Calculated volume per atom and transverse speed of sound of crystals that contain mercury

The table below lists the volume per atom and transverse speed of sound of 11 crystals that contain mercury, all calculated at the MACE-MPA-0+D3(BJ) level with MACE.

```
crystal,structure,volume per atom (Å³),transverse speed of sound (km/s)
ZnHgS2,P3m1,22.6,1.735
Au2HgSiTe4,I-42m,30.5,1.061
ZnCd4HgS6,Pm,24.3,1.708
ZnHgSe2,P6_3mc,26.0,1.488
MgCd2HgTe4,Cm,34.7,1.415
MgZn5Hg2Te4S4,P1,25.5,1.578
CdHgS2,Cm,25.7,1.434
CaHgO2,R-3m,17.4,1.485
Zn3Cd2HgS6,Pm,22.3,2.059
Hg8Te6SeS,Pmm2,33.4,1.236
CaMg2Hg3O6,C2/m,14.7,1.903
```

A higher transverse speed of sound tends to go with a smaller volume per atom in this table. Compare ZnCd4HgS6 with CaHgO2. With 1.708 km/s against 1.485 km/s, ZnCd4HgS6 has a higher transverse speed of sound, yet its volume per atom of 24.3 Å³ is larger than the 17.4 Å³ of CaHgO2.